For 17 crystals that contain hafnium, formation energy, mean nearest-neighbour distance and density were calculated with PBEsol in VASP. The table sums up what came out.

```
crystal,formation energy (eV/atom),mean nearest-neighbour distance (Å),density (g/cm³)
Hf4SiN3 (P6_3/mmc),-1.626,2.298,12.6
Hf3CoRu2B3 (Amm2),-0.760,2.341,12.4
Hf2Zn (I4/mmm),-0.179,2.871,12.3
HfMn2 (P6_3/mmc),-0.310,2.528,11.9
HfTaO4 (P4/mmm),-3.012,2.150,11.3
ZrHf3Ti2N6 (Pm),-1.948,2.177,10.3
ZrHf3O8 (P-43m),-3.607,2.087,9.7
HfNb2VN4 (P2/m),-1.380,2.149,9.5
ZrHf2Cr3N6 (Amm2),-1.248,2.080,9.3
Zr2HfTiN4 (Cmme),-1.937,2.205,8.7
HfSnO2 (P321),-1.678,2.091,8.6
HfTi2IrSi4 (Pm),-0.699,2.495,8.1
Hf2TiGeO8 (P-4m2),-2.889,1.959,8.1
Zr2HfTiO8 (Amm2),-3.414,2.005,6.9
KLaHfTiO6 (F-43m),-3.215,2.127,6.6
HfNbV2O8 (Pmmm),-2.767,1.964,6.4
Hf2GeO6 (C222),-2.767,1.826,4.5
```

In most cases a larger mean nearest-neighbour distance goes along with a higher density. HfTi2IrSi4 goes against this: its mean nearest-neighbour distance is larger than that of ZrHf3O8 (2.495 Å against 2.087 Å), yet its density is lower (8.1 g/cm³ against 9.7 g/cm³).